# Calculated formation energy and density of states near the Fermi level for crystals that contain zirconium

The numbers below are calculated, not measured. They give formation energy and density of states near the Fermi level for 10 crystals that contain zirconium, from PBEsol runs in GPAW.

```
crystal     structure  formation energy (eV/atom)  DOS within 0.2 eV of the Fermi level (states/eV per atom)
BaY2Zr          P-6m2                       0.217                                                      1.350
Zr2VC        P6_3/mmc                      −0.216                                                      0.993
Zr2ZnPd        P4/mmm                      −0.452                                                      0.821
ZrTiNiSi3        Amm2                      −0.606                                                      0.741
Zr6FeTe2        P-62m                      −0.615                                                      0.828
Zr3NbC4          Cmmm                      −0.891                                                      0.244
Zr3CN             R3c                      −1.156                                                      0.742
BaSrZr2Se6      P-6m2                      −1.554                                                      0.237
Ba2ZrTiSe6      P-3m1                      −1.572                                                      0.308
ZrHf2CN2         Imm2                      −1.655                                                      0.263
```

If you sort by formation energy, the density of states near the Fermi level mostly rises along with it. A higher formation energy tends to mean a higher density of states near the Fermi level. Zr3NbC4 and Ba2ZrTiSe6 go against this. Zr3NbC4 has the higher formation energy of the two (−0.891 eV/atom against −1.572 eV/atom), but its density of states near the Fermi level is lower: 0.244 states/eV per atom against 0.308 states/eV per atom. BaSrZr2Se6 and ZrHf2CN2 are another exception. BaSrZr2Se6 has the higher formation energy, −1.554 eV/atom against −1.655 eV/atom. Still, its density of states near the Fermi level is lower, 0.237 states/eV per atom against 0.263 states/eV per atom.